**Films with (0001) faces that contain cobalt compared by density of states near the Fermi level and work function**

Here we look at 7 films with (0001) faces that contain cobalt. For each one, the density of states near the Fermi level and work function were computed with PBE, using SIESTA 5.4.2, and the results are collected in the table. The geometry of each crystal comes from an earlier relaxation with PBEsol, a separate method.

```
crystal,crystal structure,film,DOS within 0.2 eV of the Fermi level (states/eV per atom),work function (eV)
Co2Ir(0001),–,"12 Å, Ir at the surface",1.0,5.097
Co2Pd(0001),–,"12 Å, Pd at the surface",0.9,4.981
Co(0001),P6_3/mmc,6.0 Å,1.2,4.876
Co3W(0001),P6_3/mmc,8.1 Å,1.0,4.794
FeCo2(0001),P-3m1,6.1 Å,1.0,4.777
Co3Si(0001),P6_3/mmc,7.8 Å,1.6,4.769
TaCo3(0001),R-3m,4.1 Å,1.9,4.520
```

As a rough rule, crystals with a larger work function tend to have a lower density of states near the Fermi level. Not every pair follows this rule. Co(0001) has a larger work function than FeCo2(0001) (4.876 eV against 4.777 eV), yet its density of states near the Fermi level is higher: 1.2 states/eV per atom against 1.0 states/eV per atom. FeCo2(0001) and Co3Si(0001) have nearly the same work function, 4.777 eV and 4.769 eV, but clearly different density of states near the Fermi level: 1.0 states/eV per atom against 1.6 states/eV per atom. Scanning the density of states near the Fermi level column, you will find the largest value for TaCo3(0001), at 1.9 states/eV per atom, and the smallest for Co2Pd(0001), at 0.9 states/eV per atom.